# Computed formation energy and density of crystals of three elements

We report the formation energy and density of 11 crystals of three elements. All values were computed with r2SCAN in VASP.

| crystal | formation energy (eV/atom) | density (g/cm³) |
|---|---|---|
| K2TiF6 (P-3m1) | -3.54 | 3.1 |
| TaSbO5 (Cmcm) | -2.08 | 5.0 |
| TiAlN2 (P4/nmm) | -1.69 | 4.8 |
| CsCdBr3 (P6_3/mmc) | -1.60 | 4.6 |
| Hf3GaN2 (Immm) | -1.17 | 12.3 |
| TiReGe (P-62m) | -0.53 | 11.3 |
| Li2CdGe (Heusler) | -0.25 | 5.1 |
| TaWC2 (C2/m) | -0.23 | 14.9 |
| Rb3NaH4 (Pmmm) | -0.21 | 2.5 |
| Co2NiPt12 (I4/m) | -0.08 | 19.0 |
| Si5Sn2C (P-42m) | 0.40 | 4.0 |

Knowing the formation energy of a crystal here does not indicate its density in any clear way.